Band gap and mean nearest-neighbour distance of sheets that contain selenium

This table lists band gap and mean nearest-neighbour distance for 15 sheets that contain selenium, all calculated with PBE+D3(BJ) in VASP 6.6.1.

```json
[
  {"crystal": "Ga2SeS", "form": "turned 180°, Se over S", "band gap (eV)": 1.8, "mean nearest-neighbour distance (Å)": 2.41},
  {"crystal": "Y2Se3", "form": "2 layers", "band gap (eV)": 1.8, "mean nearest-neighbour distance (Å)": 2.79},
  {"crystal": "ZrTiSe2S2", "form": "single layer", "band gap (eV)": 0.0, "mean nearest-neighbour distance (Å)": 2.50},
  {"crystal": "TiSeS", "form": "parallel, Se over S", "band gap (eV)": 0.0, "mean nearest-neighbour distance (Å)": 2.45},
  {"crystal": "PtTeSe", "form": "3 layers", "band gap (eV)": 0.0, "mean nearest-neighbour distance (Å)": 2.60},
  {"crystal": "TaSeS", "form": "2 layers", "band gap (eV)": 0.0, "mean nearest-neighbour distance (Å)": 2.51},
  {"crystal": "MnFeTeSe", "form": "3 layers", "band gap (eV)": 0.0, "mean nearest-neighbour distance (Å)": 2.43},
  {"crystal": "NbSeS", "form": "2 layers", "band gap (eV)": 0.0, "mean nearest-neighbour distance (Å)": 2.51},
  {"crystal": "HfSe2", "form": "parallel, Se over a deeper Se", "band gap (eV)": 0.4, "mean nearest-neighbour distance (Å)": 2.67},
  {"crystal": "ZnSe", "form": "2 layers", "band gap (eV)": 2.0, "mean nearest-neighbour distance (Å)": 2.52},
  {"crystal": "PtSeS", "form": "parallel, S over S", "band gap (eV)": 0.4, "mean nearest-neighbour distance (Å)": 2.45},
  {"crystal": "TaSe2", "form": "single layer", "band gap (eV)": 0.0, "mean nearest-neighbour distance (Å)": 2.60},
  {"crystal": "Ga3InSe4", "form": "single layer", "band gap (eV)": 1.8, "mean nearest-neighbour distance (Å)": 2.49},
  {"crystal": "Al2SeS", "form": "turned 180°, Se over S", "band gap (eV)": 1.8, "mean nearest-neighbour distance (Å)": 2.38},
  {"crystal": "ReMoSeS3", "form": "single layer", "band gap (eV)": 0.0, "mean nearest-neighbour distance (Å)": 2.41}
]
```

Sorting by band gap doesn't put mean nearest-neighbour distance in any recognisable order here. The range of mean nearest-neighbour distance runs from 2.38 Å for Al2SeS up to 2.79 Å for Y2Se3.